Listed below are the formation energy, Poisson's ratio, transverse speed of sound and longitudinal speed of sound of 10 crystals of space group C2/m that contain tungsten, each computed at the MACE-MPA-0 level with MACE 0.3.16.

| crystal | formation energy (eV/atom) | Poisson's ratio | transverse speed of sound (km/s) | longitudinal speed of sound (km/s) |
|---|---|---|---|---|
| VW2Si6 | −0.3961 | 0.2308 | 4.6 | 7.7 |
| V5WN6 | −0.8541 | 0.3313 | 3.7 | 7.3 |
| TiAl6W | −0.2981 | 0.2351 | 4.2 | 7.1 |
| FeCoW4B4 | −0.4605 | 0.2775 | 3.8 | 6.8 |
| WMo3 | −0.0008 | 0.3328 | 3.1 | 6.3 |
| Ti2W3Si4 | −0.2484 | 0.3558 | 2.7 | 5.6 |
| W6Mo | 0.0001 | 0.3200 | 2.9 | 5.6 |
| TaW6 | −0.0549 | 0.3260 | 2.7 | 5.4 |
| Pt2W3Si4 | −0.1779 | 0.3572 | 2.4 | 5.2 |
| W6C5 | 0.1091 | 0.2767 | 2.5 | 4.5 |

The formation energy ranged from −0.8541 eV/atom for V5WN6 to 0.1091 eV/atom for W6C5. The longitudinal speed of sound tended to be lower where the formation energy was higher, with some exceptions. The trend was broken by W6Mo and Pt2W3Si4: although the formation energy was higher for W6Mo (0.0001 eV/atom) than for Pt2W3Si4 (−0.1779 eV/atom), the longitudinal speed of sound of W6Mo was higher, at 5.6 km/s against 5.2 km/s.